**Reading a table of crystals that contain iron: maximum atomic spin moment and density of states near the Fermi level**

Here 10 crystals that contain iron are set out with their maximum atomic spin moment and density of states near the Fermi level. None of these figures is measured: each was computed with PBE in VASP.

```
crystal                    max. spin moment of an atom (μB)  DOS within 0.2 eV of the Fermi level (states/eV per atom)
Fe3Pd (P-6m2)                                           2.7                                                        1.2
Fe2CoNi (Cmcm)                                          2.7                                                        0.9
FeCo2NiB4 (Pm)                                          0.4                                                        0.3
BiFeO3 (cubic perovskite)                               2.6                                                        0.5
CdFeCo2 (Heusler)                                       2.8                                                        1.0
MnFeW4B4 (P4/m)                                         1.8                                                        0.4
MnFeNiCu (Pmmm)                                         3.1                                                        0.9
Sc3FeBC3 (Cm)                                           1.1                                                        0.5
Fe3GeS4O (P-6m2)                                        3.3                                                        1.1
FeNi2Si (Heusler)                                       2.7                                                        0.8
```

Crystals with a higher density of states near the Fermi level tend, on the whole, to have a larger maximum atomic spin moment as well. This does not hold for every pair. Although the density of states near the Fermi level of Fe3Pd (1.2 states/eV per atom) is higher than that of MnFeNiCu (0.9 states/eV per atom), the maximum atomic spin moment of Fe3Pd is smaller: 2.7 μB against 3.1 μB. Looking down the maximum atomic spin moment column, the values run from 0.4 μB for FeCo2NiB4 up to 3.3 μB for Fe3GeS4O.